For 11 crystals of three elements, the volume per atom and maximum atomic spin moment were calculated with PBE in VASP. The results are given below.

| crystal | structure | volume per atom (Å³) | max. spin moment of an atom (μB) |
|---|---|---|---|
| La6Mn6Si17 | I-43m | 20.94 | 2.9 |
| LaCoAs | P6_3/mmc | 20.61 | 0.5 |
| Lu4MnGa12 | Im-3m | 18.27 | 2.2 |
| Ca2Ni3Si2 | Pmma | 17.40 | 0.0 |
| TaVP | Pnma | 14.00 | 0.0 |
| Fe2Cu19Au7 | P4mm | 13.54 | 2.8 |
| Mn2SO | R-3m | 13.52 | 4.2 |
| Ta2GaNi3 | P6_3/mmc | 13.47 | 0.0 |
| V4Cu2C | Fd-3m | 11.94 | 0.0 |
| Zr2Co12P7 | P-6 | 11.61 | 0.8 |
| MnFeCo2 | P2/m | 11.54 | 2.6 |

Fe2Cu19Au7 and Ta2GaNi3 have nearly the same volume per atom (13.54 Å³ and 13.47 Å³) but clearly different maximum atomic spin moment (2.8 μB and 0.0 μB). The data give no clear connection between volume per atom and maximum atomic spin moment.